This table holds calculated values of the band gap, ionisation energy and electron affinity for 12 films with (0001) faces. All calculations used HSE06 and were run in VASP 6.6.1. Before these calculations, the structures had been relaxed with PBE.

```
crystal        crystal structure                              film  band gap (eV)  ionisation energy (eV)  electron affinity (eV)
GeO2(0001)                     –            10 Å, O at the surface            5.1                    9.60                   4.482
Al2O3(0001)                 R-3c                             6.6 Å            6.5                    8.20                   1.664
Ge3N4(0001)               P6_3/m                             4.7 Å            1.3                    6.82                   5.513
MgO(0001)               P6_3/mmc                            12.7 Å            4.8                    6.67                   1.862
Sn3N4(0001)               P6_3/m                             6.9 Å            1.2                    6.57                   5.362
Cu3AgO2(0001)               R-3m                             6.1 Å            2.2                    6.26                   4.063
Rh2O3(0001)                 R-3c                             9.4 Å            1.9                    6.09                   4.191
AlP(0001)                   R-3m                             6.6 Å            3.0                    6.08                   3.101
B6P(0001)                   R-3m                             7.9 Å            2.2                    6.07                   3.833
Ge3H(0001)                     –  10 Å, H-capped, H at the surface            0.8                    4.73                   3.974
Ge(0001)                P6_3/mmc                  10.1 Å, H-capped            0.8                    4.72                   3.958
K3P(0001)               P6_3/mmc                            20.3 Å            0.7                    2.41                   1.675
```

- Of all entries, Al2O3(0001) has the largest band gap (6.5 eV), while K3P(0001) has the smallest (0.7 eV).
- The band gap and the ionisation energy broadly follow each other in this table: where one is larger, the other is mostly higher.
- Compare AlP(0001) and Ge3N4(0001): AlP(0001) has a larger band gap, 3.0 eV against 1.3 eV, and still its ionisation energy of 6.08 eV is lower than the 6.82 eV of Ge3N4(0001).
- If we take only the 5 crystals that contain oxygen, the mean band gap is 4.1 eV, compared with 1.4 eV for the remaining ones.